For 11 films with (110) faces, the ionisation energy and minimum direct gap were calculated with r2SCAN, using the unnamed plane-wave code. The results are given in the table below.

```json
[
  {"crystal": "Cd2SeS(110)", "crystal structure": "I-42d", "film": "8.4 Å", "ionisation energy (eV)": 6.1, "minimum direct gap (eV)": 1.94},
  {"crystal": "In2SbAs(110)", "crystal structure": "I-42d", "film": "11.2 Å", "ionisation energy (eV)": 4.9, "minimum direct gap (eV)": 0.91},
  {"crystal": "SrCaTe2(110)", "crystal structure": "P4/mmm", "film": "16.2 Å", "ionisation energy (eV)": 4.7, "minimum direct gap (eV)": 2.17},
  {"crystal": "HC2N3(110)", "crystal structure": "Cmc2_1", "film": "7.7 Å", "ionisation energy (eV)": 6.8, "minimum direct gap (eV)": 3.69},
  {"crystal": "MgHgTe2(110)", "crystal structure": "I-42d", "film": "6.8 Å", "ionisation energy (eV)": 5.5, "minimum direct gap (eV)": 1.87},
  {"crystal": "MgZn4O5(110)", "crystal structure": "I4/mmm", "film": "6.4 Å", "ionisation energy (eV)": 5.1, "minimum direct gap (eV)": 2.30},
  {"crystal": "SiO2(110)", "crystal structure": "rutile", "film": "5.9 Å", "ionisation energy (eV)": 8.5, "minimum direct gap (eV)": 5.08},
  {"crystal": "Mg2SbN3(110)", "crystal structure": "Cmc2_1", "film": "15.4 Å", "ionisation energy (eV)": 5.6, "minimum direct gap (eV)": 1.57},
  {"crystal": "YPO4(110)", "crystal structure": "I4_1/amd", "film": "12.2 Å", "ionisation energy (eV)": 7.7, "minimum direct gap (eV)": 5.51},
  {"crystal": "In2GeTe(110)", "crystal structure": "I-42d", "film": "9.0 Å", "ionisation energy (eV)": 4.8, "minimum direct gap (eV)": 1.10},
  {"crystal": "SnSiO4(110)", "crystal structure": "C222_1", "film": "10.2 Å", "ionisation energy (eV)": 8.7, "minimum direct gap (eV)": 3.43}
]
```

The ionisation energy broadly follows the minimum direct gap: where the minimum direct gap is larger, the ionisation energy is mostly higher too. The tendency does not hold for every pair. For SrCaTe2(110), the minimum direct gap is larger than for Mg2SbN3(110) (2.17 eV and 1.57 eV), but the ionisation energy is lower (4.7 eV and 5.6 eV).